# Computed volume per atom and density of crystals that contain gallium

The following table covers 11 crystals that contain gallium and gives their volume per atom and density as calculated with PBE in VASP 6.6.1. We take the mean atomic mass from the formula. It is not a calculation result.

```
crystal	volume per atom (Å³)	mean atomic mass (u)	density (g/cm³)
Ga4SbAs3 (I-42m)	25.3	78.2	5.1
Al4GaIn2As6P (Cm)	24.7	63.4	4.3
Al5Ga3As7P (Cm)	23.3	56.2	4.0
EuGa4 (I4/mmm)	20.8	86.2	6.9
Al3GaB2As5P (Cm)	19.6	48.2	4.1
ScGa2Au (Heusler)	17.9	95.3	8.8
Ga2AsN (Pmn2_1)	17.0	57.1	5.6
AlGaAsN (Pmc2_1)	16.4	46.4	4.7
ScZn3GaO6 (R3m)	12.3	37.0	5.0
ScGa2InN4 (R3m)	11.0	44.4	6.7
GaAlN2 (R-3m)	9.1	31.2	5.7
```

The volume per atom and the mean atomic mass mostly increase together across the table. One exception is Al4GaIn2As6P compared with ScGa2Au. Its volume per atom is larger (24.7 Å³ against 17.9 Å³), while its mean atomic mass is lower (63.4 u against 95.3 u). We see a further exception in Al3GaB2As5P versus Ga2AsN. The volume per atom of Al3GaB2As5P is larger (19.6 Å³ against 17.0 Å³ for Ga2AsN), and still the mean atomic mass of Al3GaB2As5P is lower, at 48.2 u against 57.1 u. Averaged over the 4 crystals that contain nitrogen, the volume per atom is 13.4 Å³. The other crystals average 20.6 Å³. At 25.3 Å³, the volume per atom of Ga4SbAs3 is the largest in the set. GaAlN2 has the smallest, 9.1 Å³.